For each of 8 point defects in crystals that contain iridium, the table gives the density of states near the Fermi level, change in volume per atom, substitution energy and distance to the site's neighbours as calculated with r2SCAN in the unnamed code.

| crystal | crystal structure | defect | DOS within 0.4 eV of the Fermi level (states/eV per atom) | change in volume (%) | substitution energy (eV) | mean distance to neighbours (Å) |
|---|---|---|---|---|---|---|
| IrGe4 | P3_121 | Ru-doped, cell of 30 atoms | 0.2 | −0.017 | 0.43 | 2.528 |
| Sc4Ir7Si6 | Im-3m | Zr-doped, cell of 34 atoms | 0.4 | 0.195 | 0.07 | 2.872 |
| LaIrGe3 | I4mm | As-doped, cell of 25 atoms | 0.3 | 0.280 | −0.26 | 2.407 |
| Ba2IrO4 | I4/mmm | N-doped, cell of 35 atoms | 0.5 | 0.446 | 4.18 | 1.870 |
| NbIr | P4/mmm | Hf-doped, cell of 32 atoms | 0.8 | 0.571 | −0.59 | 2.867 |
| Ti3In3Ir2 | P-62m | Sc-doped, cell of 24 atoms | 0.4 | 1.252 | −0.41 | 2.948 |
| Ga3In5Ir4 | P-43m | Sn-doped, cell of 24 atoms | 0.4 | 1.349 | 0.05 | 2.704 |
| IrO2 | P4_2/mnm | Ca-doped, cell of 24 atoms | 0.5 | 3.692 | −3.07 | 2.166 |

Where the change in volume per atom is larger, the substitution energy is generally lower. N-doped Ba2IrO4 is an exception: its change in volume per atom is larger than that of Zr-doped Sc4Ir7Si6 (0.446 % against 0.195 %), yet its substitution energy is higher (4.18 eV against 0.07 eV). Another exception is found for Sn-doped Ga3In5Ir4 and Hf-doped NbIr. Of the two, Sn-doped Ga3In5Ir4 has the larger change in volume per atom, at 1.349 % against 0.571 %, but its substitution energy (0.05 eV) is higher than that of Hf-doped NbIr (−0.59 eV). The largest change in volume per atom in the table belongs to Ca-doped IrO2, at 3.692 %, and the smallest to Ru-doped IrGe4, at −0.017 %.

All defects are taken to be neutral, with energies referred to exchange of atoms with the pure elements.